## Calculated work function, mean nearest-neighbour distance and surface energy of films with (10-10) faces

The table below lists the work function, mean nearest-neighbour distance and surface energy of 8 films with (10-10) faces. All values were calculated with PBE using VASP 6.6.1.

| crystal | crystal structure | film | work function (eV) | mean nearest-neighbour distance (Å) | surface energy (J/m²) |
|---|---|---|---|---|---|
| HfNi2Sb(10-10) | P6_3/mmc | 11.0 Å | 3.8 | 2.511 | 2.0 |
| TaN(10-10) | P-62m | 15.1 Å | 3.9 | 2.048 | 3.3 |
| MgCd2O3(10-10) | P-3m1 | 11.2 Å | 5.1 | 2.164 | 1.6 |
| VP(10-10) | NiAs type | 10.9 Å | 4.8 | 2.354 | 1.6 |
| ZrTaB2(10-10) | R-3m | 4.8 Å | 4.4 | 2.095 | 2.8 |
| Al(10-10) | P6_3/mmc | 12.4 Å | 4.1 | 2.823 | 0.8 |
| Ag(10-10) | P6_3/mmc | 10.2 Å | 4.3 | 2.895 | 0.8 |
| TiCuSn(10-10) | P6_3mc | 11.5 Å | 4.5 | 2.673 | 1.3 |

The surface energy and the mean nearest-neighbour distance are broadly related in the opposite sense, a higher surface energy usually going with a smaller mean nearest-neighbour distance. The tendency does not hold for HfNi2Sb(10-10) and MgCd2O3(10-10). Here HfNi2Sb(10-10) has the higher surface energy (2.0 J/m², against 1.6 J/m² for MgCd2O3(10-10)), but its mean nearest-neighbour distance, 2.511 Å, is larger than the 2.164 Å found for MgCd2O3(10-10). Of all entries, the mean nearest-neighbour distance of Ag(10-10) is the largest, with 2.895 Å. The mean nearest-neighbour distance of TaN(10-10) is the smallest, with 2.048 Å.